The following table contains the defect formation energy and gap between filled and empty levels of 11 point defects in crystals that contain gallium. None of the values are measured. They were obtained from calculations with PBE in ABINIT 10.8.3.

| crystal | crystal structure | defect | defect formation energy (eV) | gap between filled and empty levels (eV) |
|---|---|---|---|---|
| Al2Ga3InN6 | Cm | Al-on-Ga antisite (site 1 of 3), cell of 24 atoms | -1.730 | 1.719 |
| Li2AlGaGe2 | R3m | Al-on-Ga antisite, cell of 24 atoms | -0.078 | 0.041 |
| AlGaInP3 | P3m1 | Ga-on-Al antisite, cell of 24 atoms | 0.430 | 0.962 |
| GaP | R-3m | Li interstitial, cell of 29 atoms | 0.495 | 0.000 |
| Ga2O3 | C2/m | H interstitial, cell of 31 atoms | 1.125 | 0.000 |
| AlGaInN3 | Cm | N vacancy (next to 1 Al, 2 Ga and 1 In), cell of 35 atoms | 2.778 | 0.000 |
| Mg2Al3GaO8 | C2/m | H interstitial, cell of 29 atoms | 3.132 | 0.000 |
| AlGaO3 | C2/m | O vacancy (4-fold site), cell of 29 atoms | 4.325 | 3.026 |
| GaInN2 | R3m | Ga interstitial, cell of 29 atoms | 5.073 | 0.000 |
| Al5GaN6 | R3 | N vacancy (site 4 of 4), cell of 47 atoms | 5.195 | 0.214 |
| GaN | wurtzite | Ga vacancy, +4.5% biaxial strain in the (0001) plane, cell of 35 atoms | 5.684 | 0.102 |

For the crystals listed, the gap between filled and empty levels and the defect formation energy appear to vary independently of each other. The defects are neutral, and their energies refer to atoms exchanged with the pure elements.